Crystals that contain hafnium: density and mean nearest-neighbour distance

Below are 11 crystals that contain hafnium with their density and mean nearest-neighbour distance, calculated with SevenNet-l3i5 using SevenNet 0.13.0. The mean atomic mass comes straight from the formula, not from the calculations.

```
crystal,density (g/cm³),mean nearest-neighbour distance (Å),mean atomic mass (u)
HfVSe4 (Pc),6.78,2.5368,91
Hf2TiVO8 (P2/m),6.96,1.9918,49
HfSiGeSnO8 (I-4),7.02,1.7957,44
HfTiSi2 (Pmn2_1),7.29,2.5319,71
Hf2TiWO8 (Pm),8.17,2.0399,60
HfCoNiSi2 (Cccm),8.65,2.3652,70
Hf3Ti5N8 (Pmmm),8.75,2.1619,55
CeHf3Si4 (Pm),8.86,2.6149,98
Hf2Cu (cubic Laves),10.76,3.0049,140
Hf2MnCo (P4/mmm),12.43,2.7321,118
Hf3O (R-3c),13.06,2.2710,138
```

Of all entries, Hf3O has the highest density (13.06 g/cm³) and HfVSe4 the lowest density (6.78 g/cm³). As a rule, a higher mean atomic mass comes with a higher density here, with some exceptions. HfVSe4 and Hf3Ti5N8 are an exception. HfVSe4 has a higher mean atomic mass than Hf3Ti5N8 (91 u and 55 u), but a lower density (6.78 g/cm³ and 8.75 g/cm³). With a volume per atom of 22.2 Å³ against 10.5 Å³, HfVSe4 is less dense than Hf3Ti5N8. That is enough to make up for its heavier atoms.